## Memo on surface energy and band gap of films that contain selenium

Below are the surface energy and band gap for 10 films that contain selenium. All values come from PBEsol calculations that I ran in VASP.

<table>
<tr><th>crystal</th><th>crystal structure</th><th>film</th><th>surface energy (J/m²)</th><th>band gap (eV)</th></tr>
<tr><td>BaTiSe3(11-20)</td><td>P3m1</td><td>6.8 Å</td><td>0.0</td><td>1.3</td></tr>
<tr><td>ZnHgTeSe(11-20)</td><td>R3m</td><td>8.6 Å</td><td>0.2</td><td>0.9</td></tr>
<tr><td>Sn5Te4Se(11-20)</td><td>R-3m</td><td>4.4 Å</td><td>0.3</td><td>0.8</td></tr>
<tr><td>Ni2SeS(11-20)</td><td>P-6m2</td><td>3.5 Å</td><td>0.3</td><td>0.0</td></tr>
<tr><td>ZnCdSeS(11-20)</td><td>R3m</td><td>4.1 Å</td><td>0.3</td><td>2.2</td></tr>
<tr><td>Sn2TeSe(100)</td><td>C2/m</td><td>21.3 Å</td><td>0.4</td><td>0.0</td></tr>
<tr><td>ZrSe2(100)</td><td>P2_1/c</td><td>19.2 Å</td><td>0.5</td><td>0.2</td></tr>
<tr><td>Ni3Se4(001)</td><td>C2/m</td><td>5.3 Å</td><td>0.8</td><td>0.0</td></tr>
<tr><td>V2CoSe4(010)</td><td>C2/m</td><td>8.3 Å</td><td>0.9</td><td>0.0</td></tr>
<tr><td>Ta4SeS(110)</td><td>P4mm</td><td>7.1 Å</td><td>1.7</td><td>0.0</td></tr>
</table>

Crystals with a higher surface energy tend to have a smaller band gap, though not in every case. I find that ZrSe2(100) and Ni2SeS(11-20) break the tendency. ZrSe2(100) has the higher surface energy (0.5 J/m² to 0.3 J/m²), while its band gap, 0.2 eV, is larger than that of Ni2SeS(11-20), 0.0 eV.